The values below were calculated, not measured. They cover lattice parameter c and density for 11 crystals of the WC type and were obtained with r2SCAN+D3(BJ) in GPAW.

```json
[
  {"crystal": "AlP", "c (Å)": 3.0147, "density (g/cm³)": 2.938},
  {"crystal": "BN", "c (Å)": 2.2156, "density (g/cm³)": 3.539},
  {"crystal": "SiC", "c (Å)": 2.5496, "density (g/cm³)": 3.731},
  {"crystal": "AlN", "c (Å)": 2.5561, "density (g/cm³)": 3.895},
  {"crystal": "ZnAl", "c (Å)": 4.5702, "density (g/cm³)": 5.073},
  {"crystal": "CdS", "c (Å)": 3.4175, "density (g/cm³)": 5.863},
  {"crystal": "GeC", "c (Å)": 2.7388, "density (g/cm³)": 6.438},
  {"crystal": "CdSe", "c (Å)": 3.5343, "density (g/cm³)": 6.851},
  {"crystal": "AlAg", "c (Å)": 4.3711, "density (g/cm³)": 6.945},
  {"crystal": "ZnCd", "c (Å)": 4.7247, "density (g/cm³)": 8.433},
  {"crystal": "ZnHg", "c (Å)": 4.1775, "density (g/cm³)": 11.503}
]
```

- In most pairs of crystals, the one with the larger lattice parameter c also had the higher density.
- The comparison of ZnAl with CdSe ran the other way. With 4.5702 Å against 3.5343 Å, ZnAl had the larger lattice parameter c, yet its density of 5.073 g/cm³ was lower than the 6.851 g/cm³ of CdSe.
- Another exception was found for AlP and SiC. The lattice parameter c of AlP was larger (3.0147 Å against 2.5496 Å for SiC), but its density of 2.938 g/cm³ was lower than the 3.731 g/cm³ of SiC.
- Averaged over the 3 crystals that contain zinc, the lattice parameter c was 4.4908 Å. For the rest it was 3.0497 Å.